Values of maximum shift of a host atom, defect formation energy and outward shift of the neighbours calculated for nitrogen vacancies

Listed below are the maximum shift of a host atom, defect formation energy and outward shift of the neighbours of 15 nitrogen vacancies, as calculated with MACE-MPA-0 using MACE.

```
crystal    crystal structure                                                                 defect  max. shift of a host atom (Å)  defect formation energy (eV)  mean outward shift of neighbours (Å)
AlN                 wurtzite  N vacancy, +2.4% biaxial strain in the (0001) plane, cell of 47 atoms                          0.060                         5.313                                −0.047
Al3InN4                 P3m1                              N vacancy (site 1 of 4), cell of 31 atoms                          0.071                         5.165                                −0.026
ScZr2CN2                P3m1                             N vacancy (next to 6 Zr), cell of 23 atoms                          0.049                         3.591                                 0.046
AlGa2N3                   Cm                              N vacancy (site 3 of 6), cell of 35 atoms                          0.131                         3.402                                −0.109
Ga7InN8                 P3m1                              N vacancy (site 3 of 8), cell of 47 atoms                          0.081                         3.381                                −0.074
TaNbN                   P31m                              N vacancy (site 2 of 2), cell of 26 atoms                          0.023                         3.239                                −0.002
Ta6CN2                 P-31m                                            N vacancy, cell of 26 atoms                          0.014                         3.210                                 0.004
YSc2In2N5                 Cm               N vacancy (next to 1 In, 3 Sc and 2 Y), cell of 29 atoms                          0.164                         2.854                                 0.075
Ti2CN                   R-3m                                            N vacancy, cell of 27 atoms                          0.100                         2.754                                 0.097
Si2GeN4                   Cc                              N vacancy (site 2 of 4), cell of 27 atoms                          0.187                         2.462                                −0.098
HfNbCN                 P-6m2                                            N vacancy, cell of 31 atoms                          0.081                         2.199                                 0.024
ScAlIn2N4               Cmmm              N vacancy (next to 1 Al, 4 In and 1 Sc), cell of 31 atoms                          0.246                         1.685                                 0.000
HfGe5N8                  I-4                             N vacancy (next to 3 Ge), cell of 27 atoms                          0.187                         1.383                                −0.027
CdSiN2                   R3m                              N vacancy (4-fold site), cell of 27 atoms                          0.239                        −0.533                                −0.005
In2SN                   R-3m                                            N vacancy, cell of 27 atoms                          0.236                        −0.696                                −0.039
```

In general, a larger maximum shift of a host atom is accompanied by a lower defect formation energy. One deviation from the trend is found when the N vacancy in Al3InN4 is compared with the N vacancy in Ta6CN2: with a larger maximum shift of a host atom (0.071 Å against 0.014 Å), the N vacancy in Al3InN4 nevertheless has a defect formation energy that is higher (5.165 eV against 3.210 eV). When the crystals are divided according to whether they contain carbon, the mean maximum shift of a host atom is 0.061 Å for the 4 that do and 0.148 Å for those that do not. All defects were treated as neutral. Their energies are given for exchange of atoms with the pure elements.